Calculated with MS2 in VASP 6.6.1: volume per atom and density of states near the Fermi level of 7 crystals that contain palladium. Mean atomic mass is a property of the formula, not a result of these runs.

\begin{tabular}{lrrr}
\hline
crystal & mean atomic mass (u) & volume per atom (Å³) & DOS within 0.2 eV of the Fermi level (states/eV per atom) \\
\hline
Ti3Pd5 (P4/mmm) & 84.5 & 15.2 & 0.61 \\
SrGa2Pd2 (I4/mmm) & 88.0 & 20.0 & 0.52 \\
PdTe2 (CdI2 type) & 120.5 & 23.8 & 0.47 \\
MgPd (CsCl type) & 65.4 & 15.6 & 0.44 \\
Cd3Pd2 (P-3m1) & 110.0 & 19.4 & 0.39 \\
SrPd2Sb2 (I4/mmm) & 108.8 & 23.3 & 0.36 \\
In3Pd2 (P-3m1) & 111.5 & 19.6 & 0.28 \\
\hline
\end{tabular}

The volume per atom ranges from 15.2 Å³ for Ti3Pd5 to 23.8 Å³ for PdTe2. The table shows a tendency: a higher mean atomic mass goes mostly with a larger volume per atom. The tendency does not always hold. For Cd3Pd2, the mean atomic mass is higher than for SrGa2Pd2 (110.0 u against 88.0 u), and still its volume per atom is smaller (19.4 Å³ against 20.0 Å³). The mean atomic mass of Cd3Pd2 (110.0 u) hardly differs from that of SrPd2Sb2 (108.8 u). Their volume per atom, at 19.4 Å³ and 23.3 Å³, differs a good deal.